The table below lists the mean nearest-neighbour distance, density and product of resistivity and mean free path of 9 crystals that contain rhodium, all calculated with PBE in VASP.

| crystal | structure | mean nearest-neighbour distance (Å) | density (g/cm³) | resistivity × mean free path (×10⁻¹⁶ Ω m²) |
|---|---|---|---|---|
| FeRh | CsCl type | 2.60 | 9.70 | 7.7 |
| Co2NiRh | Pmm2 | 2.52 | 9.77 | 7.6 |
| Al4CuRh | I422 | 2.56 | 4.96 | 9.7 |
| CaRh2P2 | I4/mmm | 2.48 | 6.44 | 22.9 |
| MgRh | CsCl type | 2.70 | 6.95 | 7.9 |
| BaRh2P2 | I4/mmm | 2.57 | 6.73 | 13.6 |
| InRh | CsCl type | 2.80 | 10.65 | 12.2 |
| PdRh | Pmmm | 2.69 | 11.86 | 5.7 |
| SrRh2P2 | I4/mmm | 2.54 | 6.33 | 13.8 |

For product of resistivity and mean free path, the extremes are CaRh2P2 (22.9 ×10⁻¹⁶ Ω m²), with the largest value, and PdRh (5.7 ×10⁻¹⁶ Ω m²), with the smallest value. On the whole, product of resistivity and mean free path and density pull in opposite directions here: where the product of resistivity and mean free path is larger, the density is usually lower. Exceptions exist. Take CaRh2P2: its product of resistivity and mean free path, 22.9 ×10⁻¹⁶ Ω m², is larger than that of Al4CuRh, 9.7 ×10⁻¹⁶ Ω m². Yet its density, 6.44 g/cm³, is higher than that of Al4CuRh, 4.96 g/cm³. InRh also breaks the pattern relative to FeRh. With 12.2 ×10⁻¹⁶ Ω m², its product of resistivity and mean free path is larger than the 7.7 ×10⁻¹⁶ Ω m² of FeRh, while its density is higher, at 10.65 g/cm³ compared with 9.70 g/cm³. Splitting the table, the 3 entries that contain phosphorus come out at a mean product of resistivity and mean free path of 16.8 ×10⁻¹⁶ Ω m², compared with 8.5 ×10⁻¹⁶ Ω m² for the remainder.